We calculated the substitution energy and change in volume per atom of 10 indium-doped crystals that contain aluminium with r2SCAN, using the unnamed plane-wave code. The values are collected below.

```
crystal      crystal structure                      defect  substitution energy (eV)  change in volume (%)
Al                         hcp  In-doped, cell of 48 atoms                       0.9                  1.31
AlAgTe2                  I-42d  In-doped, cell of 40 atoms                       0.3                  1.03
Ti3AlC                   Pm-3m  In-doped, cell of 35 atoms                       0.1                  0.63
Al3Cu                   P4/mmm  In-doped, cell of 32 atoms                       0.8                  2.00
Al3Ga4As5P2                R3m  In-doped, cell of 42 atoms                       0.4                  1.15
Al2Ru                     Fddd  In-doped, cell of 48 atoms                       1.7                  1.07
AlRu                 CsCl type  In-doped, cell of 32 atoms                       0.9                  1.81
Y3Ti3Al2C2                P4mm  In-doped, cell of 30 atoms                      -0.3                  0.50
AlCo                 CsCl type  In-doped, cell of 32 atoms                       2.3                  2.10
Ba3Al3Ga2             P6_3/mmc  In-doped, cell of 32 atoms                       0.0                  1.26
```

The change in volume per atom is largest for In-doped AlCo and smallest for In-doped Y3Ti3Al2C2, with values of 2.10 % and 0.50 %. Sorting by change in volume per atom roughly sorts by substitution energy too: a larger change in volume per atom mostly goes with a higher substitution energy. An exception appears with In-doped Al3Cu, whose change in volume per atom of 2.00 % exceeds that of In-doped Al2Ru (1.07 %). Its substitution energy, 0.8 eV, is nevertheless lower than that of In-doped Al2Ru, 1.7 eV. The defects are neutral, and their energies are for atoms exchanged with the pure elements.